We ran LDA in CP2K 2026.2 on 6 sheets that contain gallium. What came out is the minimum direct gap and ionisation energy you see in the table. We didn't relax the structures in this step. They'd been relaxed with PBE+D3(BJ) before.

```
crystal             form  minimum direct gap (eV)  ionisation energy (eV)
Ga3SeS2         2 layers                      1.5                    5.79
GaS             3 layers                      1.5                    5.82
GaSe            3 layers                      1.1                    5.37
Ga2In2TeS3  single layer                      1.0                    5.59
ZnGa2S4         2 layers                      0.9                    5.27
GaSbTeSe2       2 layers                      0.4                    5.11
```

Now compare the ionisation energy with the minimum direct gap. A higher ionisation energy mostly comes with a larger minimum direct gap. Here's an exception. The ionisation energy of Ga2In2TeS3, 5.59 eV, is higher than the 5.37 eV of GaSe. Even so, the minimum direct gap of Ga2In2TeS3 is smaller: 1.0 eV, where GaSe has 1.1 eV. Which crystal has the highest ionisation energy? That's GaS, at 5.82 eV. The lowest belongs to GaSbTeSe2, at 5.11 eV.